Computed volume per atom and formation energy for a set of crystals that contain samarium

Listed: volume per atom and formation energy of 9 crystals that contain samarium. All values were calculated with PBE in VASP.

```
crystal,volume per atom (Å³),formation energy (eV/atom)
RbSmMnS3 (Cmcm),27.76,-1.692
SmY2CrCo (Pnnm),24.19,0.094
SmEr2In4Fe2 (P-1),22.33,-0.176
SmCr6Pb4 (Amm2),21.64,0.498
Sm3Fe2Ge7 (Cmmm),19.21,-0.561
SmIn2Co4Si4 (I-42m),15.65,-0.473
Sm2Ni3Si5 (Ibam),15.50,-0.789
SmTiFe5Co6 (Imm2),12.86,-0.108
Sm2Fe17C2 (C2/m),12.77,-0.037
```

In this set, the formation energy and the volume per atom appear unrelated. The volume per atom ranges from 12.77 Å³ for Sm2Fe17C2 to 27.76 Å³ for RbSmMnS3.